## Calculated minimum direct gaps of crystals of space group P2/c that contain oxygen

This report covers 8 crystals of space group P2/c that contain oxygen. Their minimum direct gaps were obtained from HSE06 calculations carried out in VASP 6.6.1 and are given in the following table. Before the present calculations, r2SCAN had been used to relax the crystal structures. It should be stated that the mean atomic mass follows from the formula alone and is not a calculated quantity.

```
crystal,mean atomic mass (u),minimum direct gap (eV)
NbGaO4,37.77,4.804
ScTaO4,48.32,5.755
NbAlO4,30.65,4.905
TaBi2PO8,63.16,5.287
ZrTiO4,33.85,5.026
TaNbBi2O8,68.32,4.585
TaBi2AsO8,66.82,4.895
TaInO4,59.96,5.486
```

The minimum direct gap ranges from 4.585 eV for TaNbBi2O8 to 5.755 eV for ScTaO4. No clear relation between mean atomic mass and minimum direct gap is apparent in this table.